**Crystals of three elements compared by Debye temperature and refractive index**

This table gives calculated Debye temperature and refractive index of 7 crystals of three elements. The calculations were done with PBEsol in Quantum ESPRESSO 7.5.

| crystal | structure | elastic Debye temperature (K) | long-wavelength refractive index |
|---|---|---|---|
| Cs4I3Br | Im-3m | 124 | 1.850 |
| K4ClF3 | Pm-3m | 295 | 1.450 |
| HfTiS4 | I-4 | 154 | 2.491 |
| KAgBr2 | P4/mmm | 164 | 2.104 |
| Cs3KF4 | Pm-3m | 188 | 1.527 |
| Sr3AsBr3 | Pm-3m | 228 | 2.240 |
| B4PN3 | Cm | 1482 | 2.605 |

At 2.605, the refractive index of B4PN3 is the highest in the table. At 1.450, that of K4ClF3 is the lowest. Compared crystal by crystal, Debye temperature and refractive index follow no recognizable pattern.